Below are 7 crystals that contain oxygen. Their effective electron mass and band gap were calculated with PBEsol. The program was VASP. The column with the mean atomic mass needs no calculation. The formula determines it.

```
crystal    structure  electron mass (mₑ)  band gap (eV)  mean atomic mass (u)
Zr2HfSnO8        I-4                 0.9            3.7                  50.6
Al4SnPbO8         Pm                 0.8            3.6                  40.1
La2ZnSnO6        R-3                 0.5            3.0                  55.8
Ba2TaBiO6       C2/m                 0.5            2.4                  76.1
ScAgGe2O6        R-3                 0.4            1.8                  39.4
Sr2PbO4       I4/mmm                 0.4            1.4                  63.8
In4GeO8         C2/m                 0.2            1.0                  50.8
```

No crystal in the table has a band gap above that of Zr2HfSnO8, which is 3.7 eV. No crystal has one below that of In4GeO8, which is 1.0 eV. Crystals with a larger effective electron mass mostly have a larger band gap as well.